Values of Debye temperature and shear modulus in crystals of three elements

The table below lists the Debye temperature and shear modulus of 12 crystals of three elements, all calculated with PET-OMat-S in UPET 0.3.1.

```json
[
  {"crystal": "Al2TeSe2 (P1)", "elastic Debye temperature (K)": 225.72, "shear modulus (GPa)": 17.38},
  {"crystal": "Na2VF6 (P-31m)", "elastic Debye temperature (K)": 387.76, "shear modulus (GPa)": 22.42},
  {"crystal": "Cr5NiTe6 (P-3m1)", "elastic Debye temperature (K)": 223.40, "shear modulus (GPa)": 24.16},
  {"crystal": "Al3In2As5 (R3m)", "elastic Debye temperature (K)": 303.00, "shear modulus (GPa)": 32.22},
  {"crystal": "Si4Ge5Pb (R3m)", "elastic Debye temperature (K)": 302.23, "shear modulus (GPa)": 32.78},
  {"crystal": "Al2InAs3 (Cmc2_1)", "elastic Debye temperature (K)": 314.12, "shear modulus (GPa)": 33.37},
  {"crystal": "In3Co2Ni (P-3m1)", "elastic Debye temperature (K)": 278.86, "shear modulus (GPa)": 40.26},
  {"crystal": "Al2Ni3Cu3 (Pmm2)", "elastic Debye temperature (K)": 409.91, "shear modulus (GPa)": 57.72},
  {"crystal": "TaCoCu (Cmcm)", "elastic Debye temperature (K)": 335.70, "shear modulus (GPa)": 71.85},
  {"crystal": "Fe3NiB2 (Cmcm)", "elastic Debye temperature (K)": 630.77, "shear modulus (GPa)": 119.43},
  {"crystal": "MoCS (Cmc2_1)", "elastic Debye temperature (K)": 654.71, "shear modulus (GPa)": 133.56},
  {"crystal": "NbV2C (Cmcm)", "elastic Debye temperature (K)": 633.84, "shear modulus (GPa)": 137.25}
]
```

On the whole, the Debye temperature rises with the shear modulus. Compare In3Co2Ni and Na2VF6. In3Co2Ni has the higher shear modulus, 40.26 GPa against 22.42 GPa, yet the Debye temperature of In3Co2Ni, at 278.86 K, is lower than the 387.76 K of Na2VF6. At the top end of the shear modulus values sits NbV2C with 137.25 GPa. At the bottom end is Al2TeSe2 with 17.38 GPa.